For 13 films with (100) faces I calculated the minimum direct gap and surface energy with r2SCAN+D3(BJ), using the unnamed plane-wave code, and the following table sets out the results.

| crystal | crystal structure | film | minimum direct gap (eV) | surface energy (J/m²) |
|---|---|---|---|---|
| Ag2HgGeSe4(100) | I-42m | 14.7 Å | 0.797 | 0.5 |
| NaScZn4N4(100) | P2/m | 5.8 Å | 1.066 | 1.1 |
| BaCdPF(100) | P4/nmm | 13.1 Å | 1.472 | 0.9 |
| ZrSO(100) | P4/nmm | 14.4 Å | 1.630 | 1.3 |
| ZnCd2Se2S(100) | I-4m2 | 10.5 Å | 1.839 | 0.5 |
| Sc4Se2SO3(100) | C2 | 4.4 Å | 2.148 | 0.5 |
| La4S3N2(100) | Pnnm | 6.8 Å | 2.268 | 1.0 |
| SnO2(100) | rutile | 9.7 Å | 2.288 | 1.7 |
| GaAlN2(100) | P-4m2 | 14.1 Å | 2.777 | 2.5 |
| HfO2(100) | P4_2/nmc | 8.9 Å | 3.830 | 1.9 |
| ScZrTaO6(100) | P4_2nm | 7.2 Å | 3.971 | 1.5 |
| LaScO3(100) | Pnma | 8.6 Å | 4.105 | 1.5 |
| SiO2(100) | rutile | 8.4 Å | 5.659 | 1.6 |

Where the surface energy is higher, the minimum direct gap is mostly larger as well. I would point to NaScZn4N4(100) and Sc4Se2SO3(100) as a case that goes against this. Although NaScZn4N4(100) has the higher surface energy (1.1 J/m², compared with 0.5 J/m²), its minimum direct gap (1.066 eV) is smaller than that of Sc4Se2SO3(100) (2.148 eV). Another exception I want to point out is GaAlN2(100) against LaScO3(100): GaAlN2(100) has the higher surface energy (2.5 J/m² versus 1.5 J/m²), but its minimum direct gap of 2.777 eV is smaller than the 4.105 eV of LaScO3(100). Splitting the table into the 3 crystals that contain selenium and the rest, I find mean values of surface energy of 0.5 J/m² and 1.5 J/m².